Computed values of gap between filled and empty levels and maximum atomic spin moment for point defects in crystals that contain tellurium

The following values of gap between filled and empty levels and maximum atomic spin moment were computed for 8 point defects in crystals that contain tellurium. All calculations were performed with PBEsol in GPAW. Prior to these calculations, each crystal structure was relaxed with r2SCAN.

```
crystal      crystal structure                                      defect  gap between filled and empty levels (eV)  max. spin moment of an atom (μB)
BeTeO4                     I-4                  Au-doped, cell of 30 atoms                                      0.37                              0.45
GeTe                       R3m                   V-doped, cell of 32 atoms                                      0.28                              2.45
CdCuAgSiTe4                I-4                   V-doped, cell of 40 atoms                                      0.12                              1.34
ZnTe               zinc blende                  Ti-doped, cell of 32 atoms                                      0.06                              1.28
SnSb2Te4                     –           Ti-doped, sheet, cell of 28 atoms                                      0.00                              0.71
AlInCdTe4                  I-4                Cd vacancy, cell of 34 atoms                                      0.00                              0.00
Mg4TeSe3                 P-43m                Mg vacancy, cell of 31 atoms                                      0.00                              0.24
ZnCd5Te5S                 P3m1  Cd vacancy (site 4 of 5), cell of 35 atoms                                      0.00                              0.00
```

Crystals with a larger gap between filled and empty levels are generally found to have a larger maximum atomic spin moment as well, although the trend is not followed in every case. An exception to this is found in Au-doped BeTeO4 and V-doped CdCuAgSiTe4. The gap between filled and empty levels of Au-doped BeTeO4 is larger (0.37 eV against 0.12 eV), yet its maximum atomic spin moment is smaller, at 0.45 μB compared with 1.34 μB.